# Films with (0001) faces compared by work function, density of states near the Fermi level and mean nearest-neighbour distance

Each row of the table is one of 12 films with (0001) faces, and the columns give the work function, density of states near the Fermi level and mean nearest-neighbour distance. These values were obtained by calculation with PBEsol in GPAW.

| crystal | crystal structure | film | work function (eV) | DOS within 0.2 eV of the Fermi level (states/eV per atom) | mean nearest-neighbour distance (Å) |
|---|---|---|---|---|---|
| HfCu2P2(0001) | P-3m1 | 12.2 Å | 4.561 | 0.171 | 2.3183 |
| CoNi2(0001) | P-3m1 | 18.0 Å | 5.028 | 1.235 | 2.4375 |
| Ni3Sn(0001) | P6_3/mmc | 4.2 Å | 4.748 | 1.426 | 2.4714 |
| Cu(0001) | – | 10 Å, Cu at the surface | 4.938 | 0.356 | 2.5242 |
| TaSi2(0001) | P6_222 | 4.4 Å | 4.414 | 0.610 | 2.5583 |
| Ru(0001) | hcp | 10.6 Å | 5.066 | 1.137 | 2.5845 |
| TaSiGe(0001) | P3_212 | 11.1 Å | 4.320 | 0.684 | 2.5900 |
| GaRu3(0001) | P6_3/mmc | 6.5 Å | 4.893 | 1.267 | 2.5985 |
| Ti(0001) | P6/mmm | 9.3 Å | 3.379 | 1.071 | 2.6180 |
| Li3Ga2(0001) | R-3m | 18.4 Å | 4.330 | 0.356 | 2.6254 |
| Ge(0001) | P6_3/mmc | 5.0 Å | 4.239 | 0.319 | 2.8173 |
| Zr3Al(0001) | – | 10 Å, Zr at the surface | 4.094 | 1.518 | 2.9616 |

- Scanning the mean nearest-neighbour distance column, you will find the largest value for Zr3Al(0001), at 2.9616 Å, and the smallest for HfCu2P2(0001), at 2.3183 Å.
- In this table, work function and mean nearest-neighbour distance tend to pull against each other, with a larger work function in most cases pairing with a smaller mean nearest-neighbour distance.
- The trend breaks for Ru(0001) and HfCu2P2(0001): Ru(0001) has a larger work function (5.066 eV, against 4.561 eV for HfCu2P2(0001)), but the mean nearest-neighbour distance of Ru(0001) is larger, at 2.5845 Å against 2.3183 Å.
- GaRu3(0001) and TaSi2(0001) break the trend as well: GaRu3(0001) has the larger work function (4.893 eV against 4.414 eV), yet its mean nearest-neighbour distance of 2.5985 Å is larger than the 2.5583 Å of TaSi2(0001).